**Crystals that contain cadmium: density and minimum optical phonon frequency**

Entries: 12 crystals that contain cadmium. For each, density and minimum optical phonon frequency as calculated with PET-OMat-S (UPET).

| crystal | structure | density (g/cm³) | min. optical phonon at Γ (cm⁻¹) |
|---|---|---|---|
| Li2CdGe | Heusler | 5.0 | 85 |
| CdO | wurtzite | 6.2 | 65 |
| CdCo4O5 | I-4m2 | 5.4 | 59 |
| CdGe2SnP4 | I-4 | 4.3 | 55 |
| ZrCdSbN | P3m1 | 5.7 | 50 |
| K4CdP2 | R-3m | 2.1 | 49 |
| Cd6Mo | Fm-3m | 8.3 | 40 |
| CdCu3S4 | P3m1 | 4.6 | 32 |
| MgCdHgS3 | P3m1 | 4.7 | 30 |
| Cd6Te5S | Cm | 5.4 | 29 |
| MnCdSb2 | P4/nmm | 7.3 | −28 |
| MgCd2MoO6 | I4/m | 6.1 | −156 |

The table gives no clear link between minimum optical phonon frequency and density. The phonon frequencies are tabulated below, with imaginary frequencies written as negative numbers. A structure with one or more of these is not stable in this form.